## Elastic constant C33, maximum zone-centre phonon frequency without LO shift and Young's modulus of crystals that contain niobium

This table gives calculated values of the elastic constant C33, maximum zone-centre phonon frequency without LO shift and Young's modulus for 20 crystals that contain niobium. All calculations were carried out with PET-OMat-S in UPET 0.3.1.

```
crystal	C33 (GPa)	max. phonon at Γ, no LO shift (cm⁻¹)	Young's modulus (GPa)
Zr2Nb3N5 (P-6m2)	631	607.17	416.6
TaNb3C4 (R-3m)	461	637.80	406.8
Zr2Nb2WC5 (R-3m)	448	640.12	404.5
ZrNbCN (I4_1md)	476	603.33	389.0
NbWMoSi6 (I4mm)	426	415.50	350.9
ZrNb4C2N3 (P-6m2)	644	617.86	340.7
ZrHf4NbN6 (P3m1)	377	533.36	340.2
Hf2TiNb2N5 (R3m)	371	540.76	313.5
Ta2NbC3 (P-6)	585	746.78	311.5
NbVWSi6 (I4mm)	369	393.03	309.0
Nb3Co12W (P4/mmm)	313	261.15	295.2
NbCo2Ru (P4/mmm)	327	229.88	293.3
NbCrMo2C2 (P3m1)	398	649.11	291.8
NbSiP (P4/nmm)	374	439.70	269.3
TiNbCo6 (P4/mmm)	275	269.74	263.0
Ti2TaNbRu4 (P4/mmm)	293	259.31	192.8
LiNbO3 (R3c)	209	851.33	140.4
NbMnSb2 (P-3m1)	144	214.09	127.0
Li2NbZnO4 (P-6m2)	176	723.47	122.1
Cs3NbAl2Si3 (P-62m)	38	383.66	37.0
```

On the whole, the elastic constant C33 is higher where the Young's modulus is higher. Compare TaNb3C4 with ZrNb4C2N3: TaNb3C4 has the higher Young's modulus (406.8 GPa against 340.7 GPa) but the lower elastic constant C33 (461 GPa against 644 GPa). Of the crystals in the table, Zr2Nb3N5 has the highest Young's modulus (416.6 GPa) and Cs3NbAl2Si3 the lowest Young's modulus (37.0 GPa). ZrNb4C2N3 and ZrHf4NbN6 have nearly the same Young's modulus (340.7 GPa and 340.2 GPa), but clearly different values of elastic constant C33: 644 GPa and 377 GPa. Averaged over the 5 crystals that contain zirconium, the Young's modulus is 378.2 GPa. The remaining crystals average 248.2 GPa.